For 15 crystals of space group R-3m that contain nitrogen, we calculated the Poisson's ratio, elastic constant C13, elastic constant C12 and Young's modulus with PET-OMat-S as implemented in UPET.

```json
[
  {"crystal": "Al2PN", "Poisson's ratio": 0.34, "C13 (GPa)": 110, "C12 (GPa)": 116.5, "Young's modulus (GPa)": 144},
  {"crystal": "GdInN2", "Poisson's ratio": 0.30, "C13 (GPa)": 75, "C12 (GPa)": 95.7, "Young's modulus (GPa)": 166},
  {"crystal": "ZrNb4N5", "Poisson's ratio": 0.35, "C13 (GPa)": 232, "C12 (GPa)": 188.4, "Young's modulus (GPa)": 232},
  {"crystal": "VMoN2", "Poisson's ratio": 0.36, "C13 (GPa)": 271, "C12 (GPa)": 193.1, "Young's modulus (GPa)": 242},
  {"crystal": "Y6ScInN8", "Poisson's ratio": 0.23, "C13 (GPa)": 78, "C12 (GPa)": 90.6, "Young's modulus (GPa)": 257},
  {"crystal": "V3Mo2N5", "Poisson's ratio": 0.35, "C13 (GPa)": 255, "C12 (GPa)": 194.0, "Young's modulus (GPa)": 264},
  {"crystal": "Ga4InN5", "Poisson's ratio": 0.24, "C13 (GPa)": 69, "C12 (GPa)": 118.0, "Young's modulus (GPa)": 292},
  {"crystal": "NbCrN2", "Poisson's ratio": 0.33, "C13 (GPa)": 200, "C12 (GPa)": 237.2, "Young's modulus (GPa)": 297},
  {"crystal": "Sc5Ga2N7", "Poisson's ratio": 0.23, "C13 (GPa)": 85, "C12 (GPa)": 113.6, "Young's modulus (GPa)": 311},
  {"crystal": "Zr4VN5", "Poisson's ratio": 0.27, "C13 (GPa)": 172, "C12 (GPa)": 145.2, "Young's modulus (GPa)": 326},
  {"crystal": "Zr3V2CN4", "Poisson's ratio": 0.26, "C13 (GPa)": 153, "C12 (GPa)": 150.2, "Young's modulus (GPa)": 335},
  {"crystal": "Zr6TiN7", "Poisson's ratio": 0.27, "C13 (GPa)": 169, "C12 (GPa)": 142.5, "Young's modulus (GPa)": 337},
  {"crystal": "Sc5Al2N7", "Poisson's ratio": 0.21, "C13 (GPa)": 81, "C12 (GPa)": 113.6, "Young's modulus (GPa)": 354},
  {"crystal": "Hf7CN6", "Poisson's ratio": 0.26, "C13 (GPa)": 171, "C12 (GPa)": 147.0, "Young's modulus (GPa)": 363},
  {"crystal": "Al6InN7", "Poisson's ratio": 0.23, "C13 (GPa)": 78, "C12 (GPa)": 158.1, "Young's modulus (GPa)": 405}
]
```

Across the table, the Poisson's ratio spans from 0.21 for Sc5Al2N7 up to 0.36 for VMoN2. There is a tendency for the elastic constant C13 to be higher where the Poisson's ratio is higher. The tendency does not hold for GdInN2 and Sc5Ga2N7. Although GdInN2 has a higher Poisson's ratio, 0.30 compared with 0.23, its elastic constant C13 of 75 GPa is lower than the 85 GPa of Sc5Ga2N7.